For 10 crystals of space group C2/m we have calculated the minimum direct gaps with PW91, using VASP 6.6.1, and the results are collected in the following table. Before these calculations were made, the structures were relaxed with PBE, a different method. Unlike the other columns, the mean atomic mass is not calculated but follows from the formula alone.

| crystal | minimum direct gap (eV) | mean atomic mass (u) |
|---|---|---|
| Al2O3 | 4.72 | 20 |
| Na3HF2 | 4.30 | 18 |
| Cd2P2O7 | 3.39 | 36 |
| Ga2O3 | 2.03 | 37 |
| Cd2As2O7 | 2.01 | 44 |
| Cd2Sb2O7 | 1.43 | 53 |
| Pb5Te2Se3 | 0.58 | 153 |
| Pb3TeSe2 | 0.53 | 151 |
| Sc5AlN6 | 0.43 | 28 |
| Pb3SeS2 | 0.42 | 127 |

A higher mean atomic mass mostly goes together with a smaller minimum direct gap in this table, although some crystals depart from this. Cd2As2O7 is an exception: its mean atomic mass is higher than that of Sc5AlN6 (44 u against 28 u), yet its minimum direct gap is larger, 2.01 eV against 0.43 eV. Among the 3 crystals that contain lead, the mean minimum direct gap is 0.51 eV. The remaining crystals have a mean of 2.62 eV.